Computed effective hole mass, minimum direct gap and mean nearest-neighbour distance for a set of crystals that contain gallium

I calculated the effective hole mass, minimum direct gap and mean nearest-neighbour distance of 9 crystals that contain gallium with PBEsol+D3, using SIESTA 5.4.2, and the values are collected below.

| crystal | hole mass (mₑ) | minimum direct gap (eV) | mean nearest-neighbour distance (Å) |
|---|---|---|---|
| GaIn3Se3S (P3m1) | 0.1 | 0.3 | 2.580 |
| GaCuTe2 (I-42d) | 0.1 | 0.5 | 2.558 |
| Ga2In2Se3S (P3m1) | 0.1 | 0.4 | 2.536 |
| Ga5Sb4P (I-4) | 0.1 | 0.3 | 2.505 |
| AlGa2As3 (P3m1) | 0.1 | 0.9 | 2.452 |
| AlGa4As4P (Cm) | 0.1 | 1.1 | 2.418 |
| Ga6SbAs2P3 (Cm) | 0.1 | 0.5 | 2.394 |
| GaAlP2 (P3m1) | 0.3 | 1.6 | 2.362 |
| Ga3AlN4 (P3m1) | 0.5 | 2.4 | 1.923 |

Taking the 4 crystals that contain aluminium separately, I get a mean minimum direct gap of 1.5 eV. The other crystals average 0.4 eV. Broadly, the minimum direct gap falls as the mean nearest-neighbour distance rises across the table, though not in every case. One exception is GaCuTe2: its mean nearest-neighbour distance is larger than that of Ga5Sb4P (2.558 Å against 2.505 Å), yet its minimum direct gap is larger (0.5 eV against 0.3 eV).

Calculations of this kind leave open whether all of these crystals can be made. Some have only been proposed on paper.